Crystals of space group R3m and their band gaps

Below you'll find the band gaps of 8 crystals of space group R3m. Everything was calculated in CP2K at the LDA level. Before any of this, the crystal structures were relaxed using HSE06. The mean atomic mass is fixed by the formula alone and isn't an output of the calculations.

| crystal | band gap (eV) | mean atomic mass (u) |
|---|---|---|
| Al2Ga3SbP4 | 0.0 | 50.9 |
| Zn2Cd3Te3S2 | 0.0 | 91.5 |
| Ga4InP5 | 0.8 | 54.9 |
| CuSeCN | 1.6 | 42.1 |
| Cu4Se3C4SN4 | 1.7 | 39.2 |
| Cu4SeC4S3N4 | 1.9 | 33.3 |
| CuCSN | 2.0 | 30.4 |
| SiC | 2.0 | 20.0 |

Take the 5 crystals that contain carbon: mean band gap 1.8 eV. The others: mean band gap 0.3 eV. Mean atomic mass and band gap mostly pull in opposite directions in this table. It doesn't hold for Ga4InP5 compared with Al2Ga3SbP4. Its mean atomic mass is higher (54.9 u against 50.9 u), yet its band gap, at 0.8 eV, is larger than that of Al2Ga3SbP4, at 0.0 eV.